### Crystals that contain silver compared by density and density of states near the Fermi level

For this comparison I took 12 crystals that contain silver and calculated their density and density of states near the Fermi level with r2SCAN, using VASP 6.6.1.

| crystal | density (g/cm³) | DOS within 0.2 eV of the Fermi level (states/eV per atom) |
|---|---|---|
| AlAgPbTe4 (I-4) | 5.8 | 0.09 |
| CsAgF3 (I4/mcm) | 5.7 | 0.21 |
| InAg2 (Cm) | 9.6 | 0.23 |
| BeAg2PbS4 (I-42m) | 5.3 | 0.24 |
| MgAl2AgAu2 (P-3m1) | 9.6 | 0.24 |
| InAgAu2 (Amm2) | 13.9 | 0.30 |
| CdAg2Pb (F-43m) | 10.2 | 0.34 |
| InNiAg2Au (R3m) | 11.4 | 0.40 |
| Sc2Ag2Sn (P4/mbm) | 6.8 | 0.43 |
| AgBiO3 (R-3) | 8.2 | 0.65 |
| Zr2AgC (P6_3/mmc) | 7.2 | 0.80 |
| Ag3Se2 (P-42_1m) | 6.9 | 0.87 |

I looked for a link between the density and the density of states near the Fermi level in these crystals and did not find a clear one. Ag3Se2 has the highest density of states near the Fermi level here (0.87 states/eV per atom), while AlAgPbTe4 sits at the other end with 0.09 states/eV per atom.

Keep in mind that calculations of this sort leave open whether all of these crystals can be made, and some exist only on paper.